Substitution energy and maximum gap near the Fermi level of cadmium-doped crystals that contain arsenic

We report here the substitution energy and maximum gap near the Fermi level of 9 cadmium-doped crystals that contain arsenic, each calculated with PBEsol in GPAW 26.7.0.

| crystal | crystal structure | defect | substitution energy (eV) | max. gap near the Fermi level (eV) |
|---|---|---|---|---|
| Li4Zn4As3P | P-43m | Cd-doped, cell of 24 atoms | 0.24 | 0.747 |
| Al3In5As4P4 | Cm | Cd-doped, cell of 32 atoms | 0.76 | 0.512 |
| AlInAs2 | P-4m2 | Cd-doped, cell of 32 atoms | 0.85 | 0.616 |
| Al2InAsP2 | Imm2 | Cd-doped, cell of 30 atoms | 0.85 | 0.940 |
| Al2Ga2SbAs3 | Amm2 | Cd-doped, cell of 48 atoms | 0.92 | 0.346 |
| AlGa2As3 | P6_3mc | Cd-doped, cell of 36 atoms | 1.07 | 0.457 |
| Ga3AlAs4 | Cm | Cd-doped, cell of 32 atoms | 1.30 | 0.430 |
| Al4As3P | Pmm2 | Cd-doped, cell of 32 atoms | 1.58 | 1.062 |
| Al2AsP | R3m | Cd-doped, cell of 28 atoms | 1.75 | 1.111 |

Cd-doped Al2AsP shows the largest maximum gap near the Fermi level in the set, 1.111 eV, and Cd-doped Al2Ga2SbAs3 the smallest, 0.346 eV. No clear relation between maximum gap near the Fermi level and substitution energy is apparent in this table.

All defects considered are neutral. Their energies are given for atoms exchanged with the pure elements.